## Band gap and electron affinity of films with (10-10) faces

The table lists the band gap and electron affinity of 10 films with (10-10) faces, calculated with PBEsol in VASP.

```
crystal        crystal structure                    film  band gap (eV)  electron affinity (eV)
VInC2(10-10)              P6_3mc                   5.9 Å           0.24                   4.663
GaSb(10-10)                    –  8 Å, Sb at the surface           0.47                   4.089
SiGe(10-10)             wurtzite        13.6 Å, H-capped           0.63                   3.683
SiSn(10-10)                P-3m1         7.3 Å, H-capped           0.89                   3.694
AlSb(10-10)             wurtzite                  15.0 Å           0.93                   3.917
AgCl(10-10)             wurtzite                   3.6 Å           1.80                   3.776
MgS(10-10)              wurtzite                   7.0 Å           3.29                   3.249
KTlCl2(10-10)              P-3m1                   7.5 Å           3.69                   2.419
BaCl2(10-10)               P-62m                   6.9 Å           5.24                   2.280
YF3(10-10)                 P-3m1                   6.8 Å           7.15                   1.774
```

Where the band gap is larger, the electron affinity is mostly smaller. AlSb(10-10) and SiGe(10-10) run against the tendency. AlSb(10-10) has the larger band gap, 0.93 eV against 0.63 eV, yet the larger electron affinity, 3.917 eV against 3.683 eV. Of these crystals, YF3(10-10) has the largest band gap, at 7.15 eV, and VInC2(10-10) the smallest band gap, at 0.24 eV.